Listed are 16 crystals that contain oxygen with their formation energy and longitudinal speed of sound, as calculated in MACE with MACE-MPA-0.

```
crystal             structure  formation energy (eV/atom)  longitudinal speed of sound (km/s)
MgCO3                    R-3c                      -2.219                                8.04
LuY3Si6N8O6                Cm                      -2.191                                7.81
SrSc2ZrO6              Pmc2_1                      -3.451                                7.20
SiSn3O8                  Immm                      -1.981                                7.04
ZrHfSiSnO8               Pmm2                      -2.865                                6.69
Li6BrClO2              P4/mmm                      -1.840                                6.61
Cs2NbSbO6               Fm-3m                      -1.874                                6.28
Li2ZnO2                P2_1/c                      -1.705                                5.85
GdGa3O6                    R3                      -2.331                                5.84
Ba4Sn5PbO15            P4/mmm                      -2.164                                5.79
ZrTiGe4O12                 C2                      -2.308                                5.74
ScIn2BiO6               P-3m1                      -2.025                                5.51
HfCd4SiO8                P2/m                      -1.977                                5.19
CeYO3                    P3m1                      -3.538                                5.15
ScPbO3       cubic perovskite                      -2.131                                5.09
MgZnCd2O4              Cmc2_1                      -1.647                                5.07
```

Sorting by longitudinal speed of sound gave no clear order in formation energy. Crystals that contain zirconium, 3 in all, averaged -2.875 eV/atom in formation energy, against -2.125 eV/atom for the remaining ones.